## Films with (11-20) faces that contain nitrogen compared by ionisation energy, band gap and electron affinity

The table covers 13 films with (11-20) faces that contain nitrogen. For each one it lists the ionisation energy, band gap and electron affinity, as calculated in VASP with SCAN. The structures used here had already been relaxed with another method, PBE.

| crystal | crystal structure | film | ionisation energy (eV) | band gap (eV) | electron affinity (eV) |
|---|---|---|---|---|---|
| Sc3AlN4(11-20) | R-3m | 6.3 Å | 3.864 | 1.5 | 2.341 |
| MgAl2N2(11-20) | R-3m | 9.1 Å | 4.133 | 1.0 | 3.147 |
| ScAlN2(11-20) | P3m1 | 10.0 Å | 4.421 | 2.6 | 1.863 |
| ScGaN2(11-20) | P3m1 | 8.5 Å | 4.529 | 2.1 | 2.475 |
| ZnCdBrN(11-20) | R3m | 3.5 Å | 4.617 | 0.5 | 4.099 |
| CdSiN2(11-20) | R3m | 9.5 Å | 5.155 | 0.5 | 4.664 |
| In2PN(11-20) | P3m1 | 9.7 Å | 5.270 | 0.4 | 4.831 |
| AlGaPN(11-20) | P3m1 | 7.0 Å | 5.470 | 1.8 | 3.660 |
| Al2PN(11-20) | P3m1 | 7.0 Å | 5.556 | 1.9 | 3.628 |
| InN(11-20) | – | 7 Å, In at the surface | 5.572 | 0.7 | 4.904 |
| GaInN2(11-20) | – | 7 Å, Ga at the surface | 5.930 | 1.0 | 4.914 |
| AlN(11-20) | wurtzite | 6.3 Å | 6.090 | 3.2 | 2.853 |
| BN(11-20) | wurtzite | 7.7 Å | 6.913 | 4.5 | 2.422 |

In most cases, going to a crystal with a larger electron affinity brings a smaller band gap. A counterexample is GaInN2(11-20), which has a larger electron affinity than ZnCdBrN(11-20) (4.914 eV against 4.099 eV) and still a band gap that is larger (1.0 eV against 0.5 eV). Look also at AlN(11-20) and Sc3AlN4(11-20). The electron affinity is larger for AlN(11-20), with 2.853 eV against 2.341 eV for Sc3AlN4(11-20). The band gap of AlN(11-20), however, is larger: 3.2 eV for AlN(11-20) against 1.5 eV for Sc3AlN4(11-20). Averaged over the 3 crystals that contain indium, the band gap is 0.7 eV, compared with 2.0 eV for the remaining ones.